Mean nearest-neighbour distance and formation energy computed for a set of crystals that contain silver

The table lists the mean nearest-neighbour distance and formation energy of 10 crystals that contain silver, calculated with PET-OMat-S in UPET 0.3.1.

```
crystal            mean nearest-neighbour distance (Å)  formation energy (eV/atom)
AgS3 (Im-3m)                                    2.5940                      0.3306
In2NiAg (F-43m)                                 2.8899                      0.1973
AlCo2Ag3 (P2/m)                                 2.5944                      0.1842
NiCu2Ag (R-3m)                                  2.5383                      0.1243
AgAuI2 (I4/mcm)                                 2.9945                      0.1104
Ag2As2Te3S3 (Cm)                                2.4745                      0.0266
In2NiAg (C2/m)                                  2.6854                     -0.0544
LiInAg2 (Heusler)                               2.8803                     -0.2422
Al2CuAgTe4 (I-4)                                2.6515                     -0.3506
BeAg2SnS4 (I-4)                                 2.2782                     -0.4538
```

In these results, formation energy and mean nearest-neighbour distance did not appear to be related in any clear way.